The following table reports calculated density, formation energy and volume per atom for 12 crystals of three elements, obtained with r2SCAN in the unnamed plane-wave code. The mean atomic mass is determined by the composition and is therefore not an outcome of the calculations.

```
crystal             density (g/cm³)  formation energy (eV/atom)  volume per atom (Å³)  mean atomic mass (u)
GaB6As (C2)                     4.0                        0.00                10.763                  26.2
ZrTiO4 (Pmn2_1)                 3.0                       -3.38                18.930                  33.8
CoNiSi4 (Fd-3m)                 5.0                       -0.43                12.648                  38.3
TiAl4Mo (C2/m)                  4.6                       -0.36                15.306                  42.0
ZrHfH4 (R-3m)                   8.5                       -0.58                 8.934                  45.6
TiAl6W (P4/mmm)                 5.4                       -0.32                15.129                  49.2
Zr4HfS10 (Immm)                 4.7                       -1.51                20.332                  57.6
Ga4B3Sb7 (R3m)                  5.7                        0.17                24.105                  83.1
In3As2N (Cmc2_1)                6.0                       -0.22                23.258                  84.7
SiGe6Sn5 (P31m)                 5.4                        0.05                27.317                  88.1
GaCuTe2 (I4_1/amd)              7.1                       -0.09                22.631                  97.1
Y4BiSb3 (Pm-3m)                 6.4                       -1.35                30.308                 116.2
```

Among the crystals considered, Y4BiSb3 has the largest volume per atom (30.308 Å³), whereas ZrHfH4 has the smallest volume per atom (8.934 Å³). In general, the mean atomic mass increases with the volume per atom, so that a larger volume per atom mostly goes along with a higher mean atomic mass. For ZrTiO4 and ZrHfH4 the trend is reversed: ZrTiO4 has the larger volume per atom of the two (18.930 Å³ against 8.934 Å³), while its mean atomic mass is lower (33.8 u against 45.6 u).